**Table of net spin moment per atom and degree of spin polarisation near the Fermi level for crystals that contain manganese**

12 crystals that contain manganese with their net spin moment per atom and degree of spin polarisation near the Fermi level, calculated with LDA in CP2K 2026.2. Prior structure relaxation: PBEsol.

| crystal | net moment per atom (μB) | degree of spin polarisation (%) |
|---|---|---|
| MnO (P4_2/mmc) | 1.69 | 0.7 |
| MnGaNi2 (I4/mmm) | 1.02 | 4.2 |
| Mn2AlB2 (Cmmm) | 0.15 | 22.1 |
| VMnAl2B2 (Amm2) | 0.14 | 24.8 |
| VMnB2 (Amm2) | 0.38 | 35.8 |
| Mn3Si (Pm-3n) | 0.50 | 42.6 |
| MnGa4 (Im-3m) | 0.11 | 47.1 |
| Mn3Cu5Ag2 (P4/mmm) | 1.11 | 49.5 |
| LaMnGe (P4/nmm) | 0.63 | 58.6 |
| MnFeGe2 (P2_1) | 0.79 | 63.6 |
| Ti2MnCuO6 (R3) | 0.40 | 99.1 |
| MnGaCu2Se4 (I-4) | 0.50 | 99.9 |

No clear link between degree of spin polarisation near the Fermi level and net spin moment per atom appears here. 3 crystals contain copper. Their mean degree of spin polarisation near the Fermi level is 82.8 %, that of the others 33.3 %.